Below are band gap and effective electron mass for 6 crystals that contain hafnium. Every value is a calculated result. The calculations used PBE and were run in VASP 6.6.1.

| crystal | structure | band gap (eV) | electron mass (mₑ) |
|---|---|---|---|
| HfTl2As2S6 | P-3 | 1.637 | 1.1 |
| HfSi3Pb2N8 | Pm | 0.454 | 0.4 |
| HfPbO3 | Pbam | 2.742 | 0.3 |
| HfZn2O4 | spinel | 2.511 | 0.3 |
| HfTiSn2O6 | Fm-3m | 1.821 | 0.2 |
| HfSn3O8 | Pmm2 | 1.424 | 0.2 |

The band gap is largest for HfPbO3 (2.742 eV) and smallest for HfSi3Pb2N8 (0.454 eV). Knowing the band gap of a crystal in this table says little about its effective electron mass.